## The mean nearest-neighbour distance, band gap and maximum zone-centre phonon frequency without LO shift of crystals that contain lead

The following table gives calculated mean nearest-neighbour distance, band gap and maximum zone-centre phonon frequency without LO shift for 18 crystals that contain lead. The calculations used r2SCAN as implemented in VASP 6.6.1. The column for mean atomic mass reflects only the formula of each crystal, not any calculated property.

| crystal | structure | mean nearest-neighbour distance (Å) | band gap (eV) | max. phonon at Γ, no LO shift (cm⁻¹) | mean atomic mass (u) |
|---|---|---|---|---|---|
| PbTiO3 | cubic perovskite | 2.127 | 1.94 | 491.4 | 61 |
| BaPb2 | CdI2 type | 3.249 | 0.00 | 106.2 | 184 |
| CdPb2Te2Se | P3m1 | 2.912 | 1.11 | 144.6 | 143 |
| ScTaPb2O6 | P4/mmm | 2.145 | 2.45 | 768.4 | 74 |
| PtPb2 | fluorite | 2.928 | 0.00 | 100.0 | 203 |
| HgPbSe2 | P3m1 | 2.746 | 0.64 | 167.4 | 141 |
| PtPb | P6/mmm | 2.898 | 0.00 | 153.0 | 201 |
| Fe3Pb | Fm-3m | 2.672 | 0.00 | 221.7 | 94 |
| Pb3SbN | Pm-3m | 2.751 | 0.00 | 74.3 | 151 |
| TaPbSe2 | P-6m2 | 2.710 | 0.00 | 275.4 | 137 |
| PbTe | NiAs type | 3.288 | 0.38 | 107.8 | 167 |
| CdPbTeSe | Pmm2 | 2.800 | 0.74 | 157.2 | 132 |
| PbO2 | rutile | 2.170 | 0.00 | 638.0 | 80 |
| Si7Pb | Amm2 | 2.387 | 0.00 | 493.4 | 50 |
| Ge7Pb | Amm2 | 2.494 | 0.00 | 267.3 | 89 |
| CdPbTeS | R3m | 2.918 | 0.54 | 180.8 | 120 |
| Cd2Pb | antifluorite | 3.046 | 0.00 | 88.1 | 144 |
| PbSnS2 | P4/mmm | 2.948 | 0.00 | 126.2 | 98 |

Of all entries, the highest maximum zone-centre phonon frequency without LO shift belongs to ScTaPb2O6 (768.4 cm⁻¹) and the lowest maximum zone-centre phonon frequency without LO shift to Pb3SbN (74.3 cm⁻¹). A higher maximum zone-centre phonon frequency without LO shift tends to go with a smaller mean nearest-neighbour distance, although not in every case. Take PbSnS2 and Pb3SbN. The maximum zone-centre phonon frequency without LO shift of PbSnS2 is higher, 126.2 cm⁻¹ against 74.3 cm⁻¹, but its mean nearest-neighbour distance, 2.948 Å, is larger than that of Pb3SbN, 2.751 Å. Of the entries, 3 contain oxygen. Their maximum zone-centre phonon frequency without LO shift averages 632.6 cm⁻¹, against 177.6 cm⁻¹ for the others. Such calculations leave open whether each of these crystals can be synthesized. Some of them have been described only theoretically.